Worked example with films with (100) faces and their work function and density of states near the Fermi level

In this example we computed the work function and density of states near the Fermi level of 8 films with (100) faces. Every calculation used revPBE and was run in GPAW. Before these calculations, the crystal structures had been relaxed with PBE.

```json
[
  {"crystal": "HgPtPb4(100)", "crystal structure": "I422", "film": "11.3 Å", "work function (eV)": 3.7, "DOS within 0.2 eV of the Fermi level (states/eV per atom)": 0.54},
  {"crystal": "TiSi(100)", "crystal structure": "Cmmm", "film": "10.9 Å", "work function (eV)": 3.8, "DOS within 0.2 eV of the Fermi level (states/eV per atom)": 0.67},
  {"crystal": "WMo6(100)", "crystal structure": "C2/m", "film": "9.0 Å", "work function (eV)": 3.8, "DOS within 0.2 eV of the Fermi level (states/eV per atom)": 0.82},
  {"crystal": "FeRh2Sb(100)", "crystal structure": "I4/mmm", "film": "8.1 Å", "work function (eV)": 4.3, "DOS within 0.2 eV of the Fermi level (states/eV per atom)": 0.78},
  {"crystal": "HfIrSi2(100)", "crystal structure": "Pmn2_1", "film": "6.1 Å", "work function (eV)": 4.3, "DOS within 0.2 eV of the Fermi level (states/eV per atom)": 0.53},
  {"crystal": "Cu2As(100)", "crystal structure": "P4/nmm", "film": "9.6 Å", "work function (eV)": 4.4, "DOS within 0.2 eV of the Fermi level (states/eV per atom)": 0.33},
  {"crystal": "AlCu3(100)", "crystal structure": "Pmmn", "film": "6.4 Å", "work function (eV)": 4.6, "DOS within 0.2 eV of the Fermi level (states/eV per atom)": 0.44},
  {"crystal": "Co2MoB4(100)", "crystal structure": "Immm", "film": "7.6 Å", "work function (eV)": 5.1, "DOS within 0.2 eV of the Fermi level (states/eV per atom)": 0.52}
]
```

The density of states near the Fermi level was highest for WMo6(100) at 0.82 states/eV per atom and lowest for Cu2As(100) at 0.33 states/eV per atom. The work function and the density of states near the Fermi level tended to move in opposite directions. Crystals whose work function was larger mostly had a density of states near the Fermi level that was lower. The trend breaks for FeRh2Sb(100) and HgPtPb4(100). Although the work function of FeRh2Sb(100) is larger (4.3 eV, compared with 3.7 eV for HgPtPb4(100)), the density of states near the Fermi level of FeRh2Sb(100) is higher (0.78 states/eV per atom, compared with 0.54 states/eV per atom). We found a further exception when we compared Co2MoB4(100) with Cu2As(100). The work function of Co2MoB4(100) was larger, at 5.1 eV against 4.4 eV, while its density of states near the Fermi level was higher, at 0.52 states/eV per atom against 0.33 states/eV per atom.